For 14 crystals of space group P4/mmm, the formation energy and mean nearest-neighbour distance were calculated with BLYP, using VASP. The results are collected in the following table.

<table>
<tr><th>crystal</th><th>formation energy (eV/atom)</th><th>mean nearest-neighbour distance (Å)</th></tr>
<tr><td>HfTa3C4</td><td>−0.7637</td><td>2.271</td></tr>
<tr><td>Ti3Cu2W</td><td>−0.0804</td><td>2.714</td></tr>
<tr><td>Ti3Ru2W</td><td>−0.5130</td><td>2.719</td></tr>
<tr><td>Ti3Zn2W</td><td>−0.1590</td><td>2.760</td></tr>
<tr><td>TiMo5</td><td>−0.0995</td><td>2.761</td></tr>
<tr><td>Ti3Al2W</td><td>−0.3062</td><td>2.780</td></tr>
<tr><td>TaMo7</td><td>−0.0652</td><td>2.785</td></tr>
<tr><td>NbMo5</td><td>−0.0604</td><td>2.785</td></tr>
<tr><td>TaMo5</td><td>−0.0859</td><td>2.786</td></tr>
<tr><td>TiAl2W</td><td>−0.1660</td><td>2.788</td></tr>
<tr><td>TiAl2Mo</td><td>−0.2395</td><td>2.789</td></tr>
<tr><td>TiTaAl2</td><td>−0.3212</td><td>2.863</td></tr>
<tr><td>NbAl</td><td>−0.2867</td><td>2.865</td></tr>
<tr><td>TiNbAl2</td><td>−0.3554</td><td>2.870</td></tr>
</table>

The formation energy ranged from −0.7637 eV/atom for HfTa3C4 to −0.0604 eV/atom for NbMo5. Across these crystals, the mean nearest-neighbour distance did not follow the formation energy in any recognisable way. The 5 crystals that contain molybdenum had a mean formation energy of −0.1101 eV/atom, the others one of −0.3280 eV/atom.